Point defects in crystals that contain tungsten: distance to the site's neighbours and change in volume per atom

For 9 point defects in crystals that contain tungsten we calculated the distance to the site's neighbours and change in volume per atom with r2SCAN in the unnamed code. The values are set out in the following table.

| crystal | crystal structure | defect | mean distance to neighbours (Å) | change in volume (%) |
|---|---|---|---|---|
| RuWO4 | P-42_1m | P-doped, cell of 24 atoms | 2.126 | 4.562 |
| WMo7N8 | Pmm2 | Sn-doped, cell of 32 atoms | 2.390 | 2.382 |
| WB | I4_1/amd | 25% Ta | 2.379 | 1.972 |
| TiTaW2 | P2/m | 6.25% Bi | 3.043 | 1.580 |
| WMo2 | C2/m | 4.17% Pb | 2.826 | 1.178 |
| W3Mo2N5 | Cm | Ta-doped, cell of 30 atoms | 2.177 | 0.342 |
| W | Pm-3n | 6.25% Ti | 2.934 | −0.101 |
| WB3 | R-3m | 12.5% V | 2.298 | −0.869 |
| WO3 | P4/ncc | 12.5% Rh | 1.880 | −1.030 |

Of the crystals listed, TiTaW2 with 6.25% Bi has the largest distance to the site's neighbours (3.043 Å) and WO3 with 12.5% Rh the smallest (1.880 Å). No clear trend links distance to the site's neighbours with change in volume per atom across these crystals.